The following table gives calculated values for 12 crystals that contain oxygen: the minimum direct gaps, obtained with PBEsol in VASP. These calculations use structures that had already been relaxed with LDA. The mean atomic mass is simply worked out from the formula, not obtained from the calculations.

```
crystal       structure  minimum direct gap (eV)  mean atomic mass (u)
GeO2             rutile                    2.006                    35
InGaZnO4            R3m                    1.294                    45
Rb3TaO8           I-42m                    3.614                    47
Si3GeO8              C2                    4.938                    24
SrAu2O4          I4_1/a                    1.708                    78
SrCaSn2O6         I-42m                    2.420                    46
Sr2HfPbO6          I4/m                    2.697                    66
MgIn2SiO6          I4/m                    0.939                    38
Y4ZrHfSi2O14         Cm                    4.720                    41
BaSrZr2O6        P4/mmm                    3.478                    50
Ba3TiO5          I4/mcm                    2.575                    60
NbInPb2O6        P4/mmm                    1.587                    72
```

The mean atomic mass does not rise or fall with the minimum direct gap in any consistent manner here. With 4.938 eV, the minimum direct gap of Si3GeO8 is the largest in the table. The minimum direct gap of MgIn2SiO6, 0.939 eV, is the smallest. The 3 crystals that contain indium have a mean minimum direct gap of 1.273 eV. For the others, the mean is 3.128 eV.